We consider 8 crystals of space group P2_1. Their net spin moments per atom were calculated at the r2SCAN level with VASP 6.6.1 and are listed in the table. Prior to these calculations, the structures were relaxed with PBE+U. Only the mean atomic mass is not a computed quantity here, as it is determined by the formula.

| crystal | net moment per atom (μB) | mean atomic mass (u) |
|---|---|---|
| CrTlOF3 | 0.33 | 54.89 |
| VReSbO6 | 0.30 | 50.55 |
| Ba2V2CrO9 | 0.14 | 40.90 |
| Mn2WSO7 | 0.00 | 39.80 |
| Sr2GaNiF9 | 0.15 | 36.51 |
| Ca2Fe2SiO7 | 0.00 | 27.66 |
| Ca2Al3CoO8 | 0.00 | 24.86 |
| LiFeS2O8 | 0.00 | 21.24 |

In general, the mean atomic mass is higher where the net spin moment per atom is larger, with some exceptions. Sr2GaNiF9 runs against this trend. Its net spin moment per atom is larger than that of Ba2V2CrO9 (0.15 μB against 0.14 μB), yet its mean atomic mass is lower (36.51 u against 40.90 u).